# Calculated maximum zone-centre phonon frequency without LO shift and volume per atom of crystals that contain selenium

The following 7 crystals that contain selenium are shown with maximum zone-centre phonon frequency without LO shift and volume per atom. The calculations used PET-OMat-S and were run in UPET 0.3.1. The mean atomic mass is fixed by the formula. It is not an output of the calculations.

```
crystal      structure  mean atomic mass (u)  max. phonon at Γ, no LO shift (cm⁻¹)  volume per atom (Å³)
Cu5SeS4            R3m                    52                                   316                  18.2
Cd3Cu3SeS5          Cm                    64                                   300                  22.1
Zn6Te2SeS3        P3m1                    69                                   312                  23.8
Mg2Ge2Te3Se     P4/mmm                    82                                   236                  25.7
MgSnTeSe           R3m                    87                                   217                  27.4
Hg2Pb2Se3S          Pm                   136                                   199                  30.2
Ga2Tl2Te3Se       Fmm2                   126                                   233                  31.4
```

The volume per atom ranges from 18.2 Å³ for Cu5SeS4 to 31.4 Å³ for Ga2Tl2Te3Se. In general, the higher the mean atomic mass, the larger the volume per atom. One exception is Hg2Pb2Se3S against Ga2Tl2Te3Se. Hg2Pb2Se3S has the higher mean atomic mass (136 u against 126 u), but its volume per atom is smaller: 30.2 Å³ against 31.4 Å³. Averaged over the 4 crystals that contain sulfur, the volume per atom is 23.6 Å³. For the others it is 28.2 Å³.